Band gaps in crystals that contain caesium

This table gives calculated values of the band gaps for 14 crystals that contain caesium. The calculations were carried out with HSE06 in VASP. All structures had first been relaxed using PBEsol, and these calculations start from the relaxed geometries. The mean atomic mass is not a result of the calculations. It follows directly from the chemical formula.

```
crystal             structure  band gap (eV)  mean atomic mass (u)
Cs2NaInF6               Fm-3m           7.79                 51.76
Cs2KLiCl4                P4mm           5.17                 56.71
Cs2NaFeF6               Fm-3m           5.14                 45.86
Cs2Al2Sb2O7             P-3m1           4.71                 51.95
CsRbAg4I6                Amm2           3.33                117.60
Cs2CuBiF6               Fm-3m           2.70                 65.23
CsHgF3       cubic perovskite           2.44                 78.10
Cs2InAgCl6              Fm-3m           2.27                 70.12
Cs2TiAg2Se4          P4_2/mcm           2.03                 93.92
CsPbI3       cubic perovskite           1.87                144.16
CsRb3CuIrC4              P3m1           1.32                 69.31
Cs4NiPdAs4               C2/m           1.30                 99.64
Cs2CdHgBr6              Fm-3m           0.65                105.82
CsVSb                  P4/nmm           0.00                101.87
```

Crystals with a higher mean atomic mass tend to have a smaller band gap, although the relation is not strict. Not every pair follows this rule. With 117.60 u against 69.31 u, CsRbAg4I6 has a higher mean atomic mass than CsRb3CuIrC4, but its band gap is larger: 3.33 eV compared with 1.32 eV. If the table is divided into the 4 crystals that contain fluorine and the others, the mean band gap of the two groups is 4.52 eV and 2.27 eV respectively.